## Maximum gap near the Fermi level and distance to the site's neighbours of point defects in crystals that contain oxygen

Below are the maximum gap near the Fermi level and distance to the site's neighbours of 10 point defects in crystals that contain oxygen. They come from PBEsol calculations in the unnamed plane-wave code.

```
crystal   crystal structure                                                               defect  max. gap near the Fermi level (eV)  mean distance to neighbours (Å)
SiO2                  I-42d                                                             12.5% Fe                                2.21                            1.759
MgZnO2                P-4m2                                           Al-doped, cell of 32 atoms                                1.81                            1.802
MgZn5O6                  Cm                                           Ga-doped, cell of 36 atoms                                0.97                            1.883
Cu2O               P4_2/nnm  Zn-doped, −1.5% biaxial strain in the (001) plane, cell of 24 atoms                                0.25                            1.936
Ta2O5                  Cmmm                                                                 5% H                                2.35                            2.007
InGaZnO4                R3m                                           Pt-doped, cell of 28 atoms                                1.10                            2.035
YNbO4                  P2/c                                           Zr-doped, cell of 24 atoms                                3.27                            2.222
SrAl4O7                C2/c                                            S-doped, cell of 24 atoms                                3.62                            2.269
Ca2SiO4              I4/mmm                                                                5% Se                                3.84                            2.309
BaZrO3             P6_3/mmc                                           Cl-doped, cell of 30 atoms                                3.21                            2.840
```

The largest maximum gap near the Fermi level in the table belongs to Ca2SiO4 with 5% Se (3.84 eV). The smallest maximum gap near the Fermi level belongs to Zn-doped Cu2O (0.25 eV). Crystals with a larger distance to the site's neighbours tend to have a larger maximum gap near the Fermi level.

Compare Zn-doped Cu2O with SiO2 with 12.5% Fe. The distance to the site's neighbours of Zn-doped Cu2O is larger, at 1.936 Å against 1.759 Å. But its maximum gap near the Fermi level is smaller, at 0.25 eV against 2.21 eV. For the 3 crystals that contain zinc, the maximum gap near the Fermi level averages 1.29 eV. The remaining crystals average 2.68 eV.